This entry collects 7 films with (11-20) faces that contain antimony. For each one I list the mean nearest-neighbour distance, surface energy and band gap, calculated in GPAW at the PBEsol level.

| crystal | crystal structure | film | mean nearest-neighbour distance (Å) | surface energy (J/m²) | band gap (eV) |
|---|---|---|---|---|---|
| Al2SbP(11-20) | R3m | 6.2 Å | 2.425 | 0.720 | 0.0 |
| GaInSb2(11-20) | R3m | 6.7 Å | 2.692 | 0.500 | 0.0 |
| InSb(11-20) | wurtzite | 9.2 Å | 2.794 | 0.389 | 1.0 |
| MgGeSb2(11-20) | P3m1 | 6.6 Å | 2.646 | 0.328 | 0.0 |
| AlBSbAs(11-20) | P3m1 | 3.8 Å | 2.157 | 0.227 | 0.7 |
| Ga3Sb2As(11-20) | P3m1 | 4.2 Å | 2.515 | 0.468 | 1.1 |
| Al2SbAs(11-20) | P3m1 | 8.4 Å | 2.491 | 0.568 | 1.3 |

There is no clear trend linking the surface energy to the mean nearest-neighbour distance across these rows. Of all rows, Al2SbP(11-20) shows the highest surface energy, at 0.720 J/m². The lowest surface energy belongs to AlBSbAs(11-20), at 0.227 J/m².